The table lists the Young's modulus, Poisson's ratio and density of 8 crystals that contain tellurium, all calculated with PET-OMAD-S+D3(BJ) in UPET 0.3.1.

```json
[
  {"crystal": "Mg2ZnCdTe4", "structure": "P3m1", "Young's modulus (GPa)": 35, "Poisson's ratio": 0.3637, "density (g/cm³)": 4.94},
  {"crystal": "Zn6TeSe3S2", "structure": "C2", "Young's modulus (GPa)": 75, "Poisson's ratio": 0.3185, "density (g/cm³)": 5.31},
  {"crystal": "Zn6Te2Se3S", "structure": "C2", "Young's modulus (GPa)": 70, "Poisson's ratio": 0.3169, "density (g/cm³)": 5.57},
  {"crystal": "Cd4Te3Se", "structure": "Pmm2", "Young's modulus (GPa)": 35, "Poisson's ratio": 0.3767, "density (g/cm³)": 6.02},
  {"crystal": "AsPTe2Se", "structure": "R3m", "Young's modulus (GPa)": 66, "Poisson's ratio": 0.3010, "density (g/cm³)": 6.36},
  {"crystal": "Mo4TeSe4S3", "structure": "Pm", "Young's modulus (GPa)": 112, "Poisson's ratio": 0.2502, "density (g/cm³)": 7.01},
  {"crystal": "BiSbTe2S", "structure": "R3m", "Young's modulus (GPa)": 62, "Poisson's ratio": 0.2917, "density (g/cm³)": 7.37},
  {"crystal": "WMoTe2S2", "structure": "P-6m2", "Young's modulus (GPa)": 121, "Poisson's ratio": 0.2392, "density (g/cm³)": 8.58}
]
```

Crystals with a higher Poisson's ratio mostly had a lower density. One counterexample was Cd4Te3Se, whose Poisson's ratio of 0.3767 was higher than that of Zn6TeSe3S2, at 0.3185. Its density, 6.02 g/cm³, was nevertheless higher than the 5.31 g/cm³ found for Zn6TeSe3S2. The highest density in the table, 8.58 g/cm³, was found for WMoTe2S2. The lowest, 4.94 g/cm³, was found for Mg2ZnCdTe4.